Calculated densities of states near the Fermi level for crystals that contain tellurium

For 8 crystals that contain tellurium, we calculated the densities of states near the Fermi level with LDA, using Elk. The results are collected in the table that follows. The crystal structures used here had been relaxed beforehand with a different method, rev-vdW-DF2. Unlike the other columns, the mean atomic mass requires no calculation of the crystal. The formula alone fixes it.

\begin{tabular}{lrrr}
\hline
crystal & structure & DOS within 0.2 eV of the Fermi level (states/eV per atom) & mean atomic mass (u) \\
\hline
PdReTe4 & P-3m1 & 0.9 & 134 \\
SnTe & Pnma & 0.0 & 123 \\
ReTe2 & P6\_3/mmc & 0.9 & 147 \\
HfWTe2Se2 & P-6m2 & 0.6 & 129 \\
MoSnTe4 & P2/m & 0.7 & 121 \\
PtTe2 & CdI2 type & 0.4 & 150 \\
NbTeSe & P-6m2 & 1.1 & 100 \\
TaMoTe4 & P-6m2 & 0.5 & 131 \\
\hline
\end{tabular}

Knowing the mean atomic mass of a crystal here tells us little about its density of states near the Fermi level. SnTe and MoSnTe4 are a near match in mean atomic mass (123 u and 121 u) but not in density of states near the Fermi level, which is 0.0 states/eV per atom for SnTe and 0.7 states/eV per atom for MoSnTe4. Of all the crystals in the table, NbTeSe has the highest density of states near the Fermi level, at 1.1 states/eV per atom, and SnTe has the lowest, at 0.0 states/eV per atom.